The elastic constant C33 and Debye temperature in the following table are calculated values. They were obtained with r2SCAN+rVV10 in the unnamed plane-wave code for 12 crystals of two elements.

| crystal | structure | C33 (GPa) | elastic Debye temperature (K) |
|---|---|---|---|
| CrB2 | P6_3/mmc | 723.14 | 1159.18 |
| SrO2 | I4/mmm | 152.67 | 452.74 |
| Al2O3 | R-3c | 507.69 | 1045.57 |
| TaB2 | P6_3/mmc | 666.15 | 713.04 |
| SiGe3 | P-4m2 | 139.04 | 419.96 |
| Bi5Sb3 | R3m | 39.02 | 156.47 |
| MoB2 | P6_3/mmc | 706.74 | 906.10 |
| BaO2 | I4/mmm | 159.15 | 352.11 |
| VB2 | P6_3/mmc | 627.35 | 1150.20 |
| Ge3Sn | P-4m2 | 106.30 | 311.57 |
| WB2 | P6_3/mmc | 715.01 | 687.35 |
| In2O3 | R-3 | 176.69 | 431.69 |

On the whole, the elastic constant C33 rises with the Debye temperature: where the Debye temperature is higher, the elastic constant C33 is mostly higher too. One exception is Al2O3, whose Debye temperature of 1045.57 K is higher than the 687.35 K of WB2, whilst its elastic constant C33, 507.69 GPa, is lower than 715.01 GPa. Averaged over the 5 crystals that contain boron, the Debye temperature comes to 923.17 K. The other crystals average 452.87 K. The Debye temperature ranges from 156.47 K for Bi5Sb3 to 1159.18 K for CrB2. Look at the series CrB2 1159.18 K, MoB2 906.10 K, WB2 687.35 K. One element goes down its group from left to right, and the Debye temperature decreases every time.